Calculations with r2SCAN, performed in VASP, provide the maximum shift of a host atom and density of states near the Fermi level of 13 titanium vacancies, which are shown in the table.

| crystal | crystal structure | defect | max. shift of a host atom (Å) | DOS within 0.4 eV of the Fermi level (states/eV per atom) |
|---|---|---|---|---|
| TiPt | Pmma | Ti vacancy, cell of 31 atoms | 0.309 | 0.89 |
| TiIrO4 | P-42_1m | Ti vacancy, cell of 23 atoms | 0.265 | 0.54 |
| HfTi3Ge4 | Pmmm | Ti vacancy (next to 8 Ge and 4 Ti), cell of 31 atoms | 0.183 | 0.53 |
| Ti2TaNbSi4 | Pmmm | Ti vacancy (next to 8 Si and 4 Ta), cell of 31 atoms | 0.265 | 0.45 |
| TiAl3 | I4/mmm | Ti vacancy, cell of 35 atoms | 0.145 | 0.42 |
| ZrTi3N4 | Pm-3m | Ti vacancy, cell of 31 atoms | 0.115 | 0.41 |
| Ti2CS | P6_3/mmc | Ti vacancy, cell of 31 atoms | 0.096 | 0.32 |
| Ti4MoN5 | C2/m | Ti vacancy (site 1 of 2), cell of 29 atoms | 0.217 | 0.32 |
| ZrHfTiN3 | P3m1 | Ti vacancy, cell of 23 atoms | 0.105 | 0.28 |
| Ti2CN | R-3m | Ti vacancy (next to 6 C), cell of 31 atoms | 0.074 | 0.26 |
| Hf3TiC4 | Pmmm | Ti vacancy, cell of 31 atoms | 0.167 | 0.24 |
| HfTi3C2N2 | Pmmm | Ti vacancy (next to 2 C and 4 N), cell of 31 atoms | 0.150 | 0.23 |
| TiTaC2 | P4/mmm | Ti vacancy, cell of 31 atoms | 0.087 | 0.23 |

As a rule, though not without exceptions, the crystals whose density of states near the Fermi level is higher are also those whose maximum shift of a host atom is larger. The comparison of the Ti vacancy in Ti2CS with the Ti vacancy in HfTi3C2N2 runs against this pattern. Although the Ti vacancy in Ti2CS has a higher density of states near the Fermi level (0.32 states/eV per atom versus 0.23 states/eV per atom), its maximum shift of a host atom of 0.096 Å is smaller than that of the Ti vacancy in HfTi3C2N2 (0.150 Å).

Likewise, the Ti vacancy in ZrTi3N4 has a higher density of states near the Fermi level than the Ti vacancy in Hf3TiC4 (0.41 states/eV per atom and 0.24 states/eV per atom, respectively), and yet its maximum shift of a host atom is smaller, with 0.115 Å compared with 0.167 Å. Grouping the table shows a difference in maximum shift of a host atom: a mean of 0.115 Å for the 5 crystals that contain carbon, and 0.201 Å for the rest. Among the crystals in the table, the Ti vacancy in TiPt has the largest maximum shift of a host atom, at 0.309 Å, and the Ti vacancy in Ti2CN the smallest, at 0.074 Å.